Below are defect formation energy, density of states near the Fermi level and outward shift of the neighbours of 13 point defects in crystals that contain nickel. All values come from r2SCAN calculations run in the unnamed plane-wave code.

| crystal | crystal structure | defect | defect formation energy (eV) | DOS within 0.4 eV of the Fermi level (states/eV per atom) | mean outward shift of neighbours (Å) |
|---|---|---|---|---|---|
| SrZrNi4P4 | C2/m | P vacancy (site 1 of 2), cell of 29 atoms | 2.345 | 0.415 | 0.17 |
| NiSi2 | I4/mcm | Ni-on-Si antisite, +0.8% biaxial strain in the (001) plane, cell of 24 atoms | -0.337 | 0.301 | 0.12 |
| Ti2Al2NiCu2Ir | P-4m2 | Al-on-Ir antisite, cell of 32 atoms | 1.877 | 0.460 | 0.06 |
| InNi3Sn2 | P6/mmm | In vacancy, cell of 35 atoms | 2.425 | 0.465 | 0.04 |
| Al7Ni | C2/m | Ni vacancy, cell of 31 atoms | 0.733 | 0.379 | 0.04 |
| Ti2CoNiSi8 | Cmmm | Ni-on-Si antisite (next to 2 Co, 4 Si and 2 Ti), cell of 24 atoms | 0.960 | 0.416 | -0.02 |
| Th2Ni17 | P6_3/mmc | Th vacancy (18-fold site), cell of 37 atoms | 5.820 | 1.100 | -0.02 |
| Co3NiSi8 | Cmmm | Co vacancy (site 1 of 2), cell of 23 atoms | 2.708 | 0.242 | -0.02 |
| Ni2Cu7 | P-31m | Cu vacancy (next to 10 Cu and 2 Ni), cell of 26 atoms | 1.260 | 0.575 | -0.02 |
| NiPdSi2 | Pmn2_1 | Ni vacancy, cell of 31 atoms | 1.977 | 0.277 | -0.03 |
| Al3NiCu2 | P2/m | Al vacancy (next to 4 Cu and 4 Ni), cell of 23 atoms | 1.664 | 0.251 | -0.04 |
| NiPt3Si4 | Pm | Pt vacancy (site 3 of 3), cell of 31 atoms | 1.755 | 0.260 | -0.10 |
| Al3Ni | Cmmm | Al vacancy (next to 8 Al and 4 Ni), cell of 47 atoms | 0.714 | 0.381 | -0.16 |

The defect formation energy ranges from -0.337 eV for the Ni-on-Si antisite in NiSi2 to 5.820 eV for the Th vacancy in Th2Ni17. No clear link between the defect formation energy and the density of states near the Fermi level is visible here. Neutral defects only, with the pure elements as the source and sink of atoms.